The following table contains calculated values: the volume per atom, Fermi velocity and density of 15 crystals that contain carbon, obtained with PBE in Quantum ESPRESSO.

| crystal | structure | volume per atom (Å³) | mean Fermi velocity (×10⁵ m/s) | density (g/cm³) |
|---|---|---|---|---|
| CoBC | P-6m2 | 7.75 | 1.8 | 5.838 |
| HfC2 | P6/mmm | 9.73 | 8.8 | 11.516 |
| TaSiC2 | R-3m | 9.89 | 6.6 | 9.783 |
| ScVC2 | R-3m | 10.48 | 4.1 | 4.752 |
| Nb2CN | Imm2 | 11.23 | 3.4 | 7.831 |
| TaNbCN | Cm | 11.23 | 3.3 | 11.082 |
| ZrWC2 | P4/mmm | 11.53 | 7.3 | 10.765 |
| WSiC2 | P-4m2 | 11.94 | 3.9 | 8.206 |
| ZrHfCN | R3m | 12.39 | 8.4 | 9.911 |
| WC | zinc blende | 12.99 | 4.5 | 12.514 |
| TiWSiC | R3m | 13.14 | 3.8 | 8.588 |
| Zr2BC | R-3m | 13.83 | 5.5 | 6.161 |
| ZrTiCS | R3m | 14.23 | 3.0 | 5.345 |
| TaNbPC | P-6m2 | 16.50 | 4.8 | 7.970 |
| VInSnC | P3m1 | 19.98 | 2.8 | 6.160 |

VInSnC shows the largest volume per atom in the table (19.98 Å³), while the smallest belongs to CoBC (7.75 Å³). The volume per atom does not follow the density in any evident way here. The density of a crystal follows from two quantities: the mean atomic mass and the volume per atom. Their ratio, with u and Å³ as units, times 1.6605 gives the density in g/cm³.